## Calculated mean nearest-neighbour distance and density of states near the Fermi level of films with (100) faces

Calculations with PBEsol in GPAW 26.7.0 gave the mean nearest-neighbour distance and density of states near the Fermi level of 6 films with (100) faces, which are listed here.

| crystal | crystal structure | film | mean nearest-neighbour distance (Å) | DOS within 0.2 eV of the Fermi level (states/eV per atom) |
|---|---|---|---|---|
| Nb2CN(100) | Imm2 | 7.4 Å | 2.123 | 0.714 |
| CoSbS(100) | Pmn2_1 | 9.0 Å | 2.236 | 0.678 |
| CoNiSiGe(100) | P2_1 | 4.5 Å | 2.329 | 0.615 |
| Zr2TiTaSi4(100) | – | 7 Å, Ta at the surface | 2.497 | 0.645 |
| WSiGe(100) | Ibam | 8.0 Å | 2.576 | 0.661 |
| AlGa(100) | Cmmm | 6.1 Å | 2.826 | 0.467 |

- The density of states near the Fermi level ranges from 0.467 states/eV per atom for AlGa(100) to 0.714 states/eV per atom for Nb2CN(100).
- Where the density of states near the Fermi level is higher, the mean nearest-neighbour distance is usually smaller.
- The tendency does not hold for WSiGe(100) and CoNiSiGe(100). The density of states near the Fermi level of WSiGe(100) is higher, 0.661 states/eV per atom against 0.615 states/eV per atom, but its mean nearest-neighbour distance, 2.576 Å, is larger than that of CoNiSiGe(100), 2.329 Å.